VASP calculations with PBEsol gave the minimum direct gap and density of the 7 crystals that contain fluorine tabulated below. Mean atomic mass is derived from composition and is not a calculated result.

| crystal | structure | minimum direct gap (eV) | mean atomic mass (u) | density (g/cm³) |
|---|---|---|---|---|
| KBiF6 | P4_2/mcm | 3.0 | 45.3 | 4.2 |
| Ca2OF2 | Cmmm | 3.3 | 26.8 | 3.1 |
| ScZn2S3F | P-6m2 | 1.6 | 41.6 | 4.5 |
| Cs2AuAsF6 | Fm-3m | 1.5 | 65.2 | 5.9 |
| K2SnF6 | P-3 | 5.3 | 34.5 | 3.7 |
| ZnPtF6 | R-3m | 2.6 | 46.8 | 4.4 |
| KInAg2F6 | Fm-3m | 2.6 | 48.4 | 4.6 |

Density and minimum direct gap tend to run opposite ways: a higher density mostly means a smaller minimum direct gap. The tendency fails for K2SnF6 compared with Ca2OF2: density 3.7 g/cm³ against 3.1 g/cm³, yet minimum direct gap 5.3 eV against 3.3 eV, so its minimum direct gap is larger despite its higher density.